### Calculated mean nearest-neighbour distance, work function and surface energy of films that contain gold

Below are calculated values of mean nearest-neighbour distance, work function and surface energy for 15 films that contain gold. All calculations used r2SCAN in the unnamed plane-wave code.

| crystal | crystal structure | film | mean nearest-neighbour distance (Å) | work function (eV) | surface energy (J/m²) |
|---|---|---|---|---|---|
| Hf2Au(110) | I4/mmm | 11.3 Å | 2.88 | 3.9 | 2.1 |
| Ag8Au(110) | I4/mmm | 6.1 Å | 2.87 | 4.2 | 1.1 |
| Zr4AgAu(110) | P4/mmm | 4.6 Å | 2.84 | 4.0 | 1.7 |
| In2Au(110) | antifluorite | 11.8 Å | 2.82 | 4.4 | 0.7 |
| AuSn(10-10) | NiAs type | 18.8 Å | 2.82 | 4.4 | 0.6 |
| Nb2Au3(110) | I4/mmm | 6.1 Å | 2.81 | 4.5 | 1.7 |
| Au2Pd(001) | I4/mmm | 18.1 Å | 2.80 | 5.2 | 1.2 |
| AuPtSn8(010) | C222 | 17.6 Å | 2.79 | 4.1 | 0.4 |
| ScAuSn(110) | half-Heusler | 11.5 Å | 2.76 | 4.2 | 1.4 |
| AuPdSn8(100) | C222 | 13.2 Å | 2.75 | 4.3 | 0.6 |
| AlAu2(001) | I4/mmm | 8.7 Å | 2.72 | 4.7 | 1.3 |
| Sc3AuRu2(101) | P4/mmm | 12.3 Å | 2.68 | 3.3 | 2.1 |
| Zn5Au(10-10) | P-62m | 16.5 Å | 2.64 | 3.8 | 1.0 |
| Cu3Au(111) | Cu3Au type | 6.4 Å | 2.58 | 5.0 | 1.3 |
| Au2PtIr(11-20) | P-6m2 | 5.5 Å | 2.57 | 5.2 | 1.5 |

The 4 crystals that contain tin have a mean surface energy of 0.8 J/m². The others average 1.4 J/m². Sorting by work function gives no clear ordering of the surface energy.